### Computed density and lattice parameter a for crystals of space group P3m1

The table that follows gathers 7 crystals of space group P3m1 together with their density and lattice parameter a. The values are not measured but calculated, with PBE+D3(BJ) as implemented in GPAW.

```json
[
  {"crystal": "TiMoTeSe3", "density (g/cm³)": 6.6, "a (Å)": 3.416},
  {"crystal": "NbWMo2S8", "density (g/cm³)": 5.7, "a (Å)": 3.186},
  {"crystal": "Ga3InTe4", "density (g/cm³)": 5.6, "a (Å)": 4.134},
  {"crystal": "Mo3SnSe2S6", "density (g/cm³)": 5.5, "a (Å)": 3.291},
  {"crystal": "Ge2TeS3", "density (g/cm³)": 4.8, "a (Å)": 3.435},
  {"crystal": "ZnBeO2", "density (g/cm³)": 4.7, "a (Å)": 2.943},
  {"crystal": "Ga8SeS7", "density (g/cm³)": 4.0, "a (Å)": 3.628}
]
```

The highest density in the table belongs to TiMoTeSe3 and the lowest to Ga8SeS7. For these crystals, density and lattice parameter a seem to vary independently of one another. With a density of 5.7 g/cm³, NbWMo2S8 is very close to Ga3InTe4 at 5.6 g/cm³. The lattice parameter a, on the other hand, is 3.186 Å for NbWMo2S8 and 4.134 Å for Ga3InTe4.